Calculated mean nearest-neighbour distance and lattice parameter b of crystals of space group Pm that contain tellurium

The table below lists the mean nearest-neighbour distance and lattice parameter b of 10 crystals of space group Pm that contain tellurium, calculated with PBE+D3(BJ) in GPAW.

```
crystal     mean nearest-neighbour distance (Å)  b (Å)
GaIn3Te4                                 2.7314  4.251
ZrHfTe2S2                                2.6486  3.742
WMo3Te8                                  2.7275  3.469
W4As3Te2I3                               2.6347  3.442
W2Mo2Te7S                                2.6538  3.421
W4Te5Se3                                 2.6503  3.399
TaW3Te3Se5                               2.5889  3.392
W3MoTe3Se5                               2.5944  3.335
ReTeSe                                   2.5731  3.307
ReMo3Te4S4                               2.4944  3.279
```

Among these crystals, GaIn3Te4 has the largest mean nearest-neighbour distance, at 2.7314 Å, and ReMo3Te4S4 the smallest, at 2.4944 Å. Where the lattice parameter b is larger, the mean nearest-neighbour distance is mostly larger as well. For ZrHfTe2S2 (lattice parameter b 3.742 Å, mean nearest-neighbour distance 2.6486 Å) and W2Mo2Te7S (lattice parameter b 3.421 Å, mean nearest-neighbour distance 2.6538 Å), the tendency fails: the larger lattice parameter b belongs to ZrHfTe2S2, yet its mean nearest-neighbour distance is smaller.